The table below lists the density, effective electron mass and effective hole mass of 10 crystals of space group R3m, as calculated with HSE06 in the unnamed plane-wave code.

```
crystal	density (g/cm³)	electron mass (mₑ)	hole mass (mₑ)
Ga3In2N5	6.5	0.1	0.42
ZnInAsSe	5.3	0.1	0.16
ZnSe	5.2	0.1	0.31
MgGaInSe4	4.8	0.1	0.47
Ga3In2P5	4.4	0.1	0.26
MgSnAsP	3.9	0.1	0.20
Al2In3P5	3.9	0.4	0.28
CuSeCN	3.4	0.5	0.53
Cu4Se3C4SN4	3.3	0.5	0.57
CuCSN	2.8	0.5	0.68
```

The densities range from 2.8 g/cm³ for CuCSN to 6.5 g/cm³ for Ga3In2N5. When the crystals are compared in pairs, the one with the larger effective electron mass usually has the lower density. Separating the 3 crystals that contain carbon from the others gives mean densities of 3.2 g/cm³ and 4.9 g/cm³, respectively.